## Calculated minimum direct gap, density and lattice parameter a for crystals with the rock-salt structure

We calculated the minimum direct gap, density and lattice parameter a of 11 crystals with the rock-salt structure with optB88-vdW, using SIESTA. The table collects the results.

| crystal | minimum direct gap (eV) | density (g/cm³) | a (Å) |
|---|---|---|---|
| PbTe | 0.916 | 7.77 | 6.590 |
| PbS | 0.615 | 7.23 | 6.035 |
| GeTe | 0.512 | 5.83 | 6.109 |
| BaTe | 2.485 | 5.06 | 7.028 |
| SrO | 3.418 | 4.96 | 5.177 |
| BaSe | 2.567 | 4.91 | 6.641 |
| SrSe | 3.108 | 4.48 | 6.276 |
| CaSe | 3.210 | 3.78 | 5.937 |
| BN | 5.764 | 3.75 | 3.529 |
| MgO | 4.509 | 3.46 | 4.262 |
| LiCl | 6.433 | 2.07 | 5.147 |

The minimum direct gap ranges from 0.512 eV for GeTe up to 6.433 eV for LiCl. Crystals with a higher density mostly have a smaller minimum direct gap.

GeTe and PbTe are one counterexample. The density of PbTe (7.77 g/cm³) is higher than that of GeTe (5.83 g/cm³), but the minimum direct gap of PbTe (0.916 eV) is larger than that of GeTe (0.512 eV). The density of CaSe is 3.78 g/cm³, that of BN 3.75 g/cm³, close to each other. Yet the minimum direct gap is 3.210 eV for CaSe and 5.764 eV for BN. Of the crystals here, 3 contain tellurium. The minimum direct gap averages 1.304 eV among them and 3.703 eV among the rest.